**Table: effective hole mass and volume per atom of crystals with the half-Heusler structure that contain antimony**

The 8 crystals with the half-Heusler structure that contain antimony in the following table were each treated with LDA in GPAW, and the table shows the calculated effective hole mass and volume per atom.

```
crystal	hole mass (mₑ)	volume per atom (Å³)
TaFeSb	0.904	16.5
TiRhSb	0.694	18.2
TiIrSb	0.573	18.5
YNiSb	0.265	19.9
HfIrSb	0.308	20.0
ScPdSb	0.319	20.1
ZrIrSb	0.367	20.2
ScPtSb	0.247	20.4
```

- Of the crystals in the table, ScPtSb has the largest volume per atom (20.4 Å³) and TaFeSb the smallest volume per atom (16.5 Å³).
- As the effective hole mass becomes larger, the volume per atom mostly becomes smaller, with some exceptions.
- The trend does not hold everywhere. Compare ZrIrSb and YNiSb, with an effective hole mass of 0.367 mₑ and 0.265 mₑ respectively. Although ZrIrSb has the larger effective hole mass, its volume per atom of 20.2 Å³ is larger than the 19.9 Å³ found for YNiSb.